On the work function, mean nearest-neighbour distance, surface energy and density of states near the Fermi level of films with (110) faces

For 10 films with (110) faces I calculated the work function, mean nearest-neighbour distance, surface energy and density of states near the Fermi level with PBEsol, using VASP 6.6.1, and the following table sets out the results.

```
crystal        crystal structure    film  work function (eV)  mean nearest-neighbour distance (Å)  surface energy (J/m²)  DOS within 0.2 eV of the Fermi level (states/eV per atom)
ScS(110)               rock salt  10.9 Å                3.04                                2.520                    1.1                                                      0.467
MnFe3(110)                P4/mmm   7.8 Å                4.96                                2.384                    3.0                                                      1.189
Hf3C2N(110)               I4/mmm   6.9 Å                3.26                                2.227                    1.9                                                      0.216
Hf2CN(110)                P4/mmm   4.5 Å                2.62                                2.203                    2.0                                                      0.265
MnNi(110)              CsCl type  12.2 Å                4.69                                2.445                    2.0                                                      0.636
AlFe3Co2(110)             P4/mmm   7.9 Å                4.85                                2.378                    2.4                                                      0.961
TiNbRu2(110)             Heusler   8.7 Å                4.55                                2.595                    2.4                                                      0.715
Al2CoRu(110)             Heusler   6.2 Å                4.84                                2.486                    2.5                                                      1.074
Al2NiPt(110)              P4/mmm   4.2 Å                4.96                                2.481                    1.5                                                      0.614
Ti2AlMo(110)             Heusler  11.1 Å                4.46                                2.662                    2.3                                                      0.970
```

As a rough rule, the higher the surface energy, the higher the density of states near the Fermi level, with some exceptions. I would point to Hf3C2N(110) and ScS(110) as a case that goes against this. Although Hf3C2N(110) has the higher surface energy (1.9 J/m², compared with 1.1 J/m²), its density of states near the Fermi level (0.216 states/eV per atom) is lower than that of ScS(110) (0.467 states/eV per atom). Another exception I want to point out is Hf2CN(110) against Al2NiPt(110): Hf2CN(110) has the higher surface energy (2.0 J/m² versus 1.5 J/m²), but its density of states near the Fermi level of 0.265 states/eV per atom is lower than the 0.614 states/eV per atom of Al2NiPt(110). I find the highest density of states near the Fermi level for MnFe3(110), at 1.189 states/eV per atom, and the lowest for Hf3C2N(110), at 0.216 states/eV per atom.